Bulk modulus, shear modulus and lattice parameter a of crystals with the fcc structure

This table gathers calculated bulk modulus, shear modulus and lattice parameter a for 8 crystals with the fcc structure. The calculations were done in VASP 6.6.1 with r2SCAN+rVV10.

| crystal | bulk modulus (GPa) | shear modulus (GPa) | a (Å) |
|---|---|---|---|
| Ag | 113 | 33.8 | 4.083 |
| Ti | 116 | 39.4 | 4.099 |
| Cu | 174 | 60.2 | 3.568 |
| Pd | 196 | 44.4 | 3.897 |
| Co | 224 | 112.1 | 3.499 |
| Ni | 226 | 109.5 | 3.470 |
| Rh | 291 | 167.2 | 3.795 |
| Ir | 388 | 243.1 | 3.846 |

On the whole, the bulk modulus goes up with the shear modulus: where the shear modulus is higher, the bulk modulus tends to be higher too. The tendency does not hold everywhere. Compare Cu and Pd: the shear modulus is 60.2 GPa for Cu and 44.4 GPa for Pd, while the bulk modulus is 174 GPa for Cu and 196 GPa for Pd, so the bulk modulus of Cu is lower. Of the crystals in the table, Ir has the highest shear modulus, at 243.1 GPa, and Ag has the lowest shear modulus, at 33.8 GPa.